For 7 crystals of space group Cmmm that contain nickel, the table gives the formation energy and minimum optical phonon frequency as calculated with SevenNet-0 using SevenNet.

| crystal | formation energy (eV/atom) | min. optical phonon at Γ (cm⁻¹) |
|---|---|---|
| MnFe2Ni2Pt3 | -0.12 | 40.45 |
| FeNi6Cu | 0.00 | 106.39 |
| Fe5Ni | 0.01 | 39.94 |
| VFeNi6 | -0.13 | 112.61 |
| ZrHfCo4Ni4 | -0.12 | -60.90 |
| Fe5Ni3 | -0.03 | 62.54 |
| Fe2CoNi2Pt3 | -0.11 | 55.20 |

The highest minimum optical phonon frequency is found for VFeNi6 and the lowest for ZrHfCo4Ni4, with 112.61 cm⁻¹ and -60.90 cm⁻¹. Sorting the table by minimum optical phonon frequency leaves the formation energy without a clear pattern. A near match in minimum optical phonon frequency (40.45 cm⁻¹ for MnFe2Ni2Pt3, 39.94 cm⁻¹ for Fe5Ni) comes with a clear gap in formation energy (-0.12 eV/atom against 0.01 eV/atom).

Phonon frequencies printed with a minus sign are imaginary. They show that the structure cannot remain stable in this form.